### Density, maximum zone-centre phonon frequency without LO shift and minimum optical phonon frequency for a set of crystals of space group Imm2

The table lists the density, maximum zone-centre phonon frequency without LO shift and minimum optical phonon frequency of 7 crystals of space group Imm2, calculated with vdW-DF-C09 in SIESTA. The mean atomic mass is not a calculated result but follows from the formula.

```
crystal    density (g/cm³)  mean atomic mass (u)  max. phonon at Γ, no LO shift (cm⁻¹)  min. optical phonon at Γ (cm⁻¹)
ZrHfW2Mo2           12.773                138.22                                   325                            131.5
GePb3C2              8.597                119.71                                   467                             40.8
In3Sb2As             5.577                110.48                                   213                             35.1
AlGa2Sb3             4.992                 88.62                                   315                             52.2
GaIn2As2P            5.130                 80.03                                   316                             46.8
Li2SiTe3             3.991                 70.79                                   388                             35.8
AlGa2P3              3.458                 43.23                                   436                             97.3
```

Of all entries, ZrHfW2Mo2 has the highest density, at 12.773 g/cm³, while AlGa2P3 has the lowest, at 3.458 g/cm³. In most pairs of crystals, the one with the higher mean atomic mass also has the higher density. The trend fails for AlGa2Sb3 against GaIn2As2P. With the higher mean atomic mass (88.62 u against 80.03 u), AlGa2Sb3 has the lower density (4.992 g/cm³ against 5.130 g/cm³). Density is the mean atomic mass divided by the volume per atom. With mass in u and volume in Å³, multiplying by 1.6605 gives g/cm³. Mean density: 4.527 g/cm³ for the 3 crystals that contain gallium, 7.734 g/cm³ for the rest.